For 9 crystals of three elements, the elastic constant C12, mean nearest-neighbour distance, transverse speed of sound and elastic constant C13 were calculated with PET-OMat-S using UPET 0.3.1, and the results are collected below.

| crystal | C12 (GPa) | mean nearest-neighbour distance (Å) | transverse speed of sound (km/s) | C13 (GPa) |
|---|---|---|---|---|
| GdYBi2 (R-3m) | 30.1 | 3.18 | 1.7 | 39.3 |
| Hg2SeS (R-3m) | 46.8 | 2.83 | 1.5 | 45.1 |
| YAlPt (P-62m) | 73.5 | 2.78 | 2.0 | 98.4 |
| Ce2AsN (R-3m) | 63.8 | 2.67 | 2.6 | 72.5 |
| Hg3SeS2 (I-4m2) | 24.2 | 2.62 | 1.5 | 40.5 |
| TiCo6W (P4/mmm) | 60.4 | 2.52 | 3.4 | 158.9 |
| AlFe5Si4 (P4/mmm) | 132.9 | 2.37 | 4.4 | 127.7 |
| VCrP2 (P-3m1) | 80.1 | 2.35 | 4.9 | 146.9 |
| TaVN (P3m1) | 140.3 | 2.07 | 2.9 | 163.7 |

A higher elastic constant C13 mostly goes with a higher transverse speed of sound, though not in every case. Exceptions exist. One is TaVN, whose elastic constant C13 of 163.7 GPa is higher than the 127.7 GPa of AlFe5Si4, while its transverse speed of sound of 2.9 km/s is lower than the 4.4 km/s of AlFe5Si4.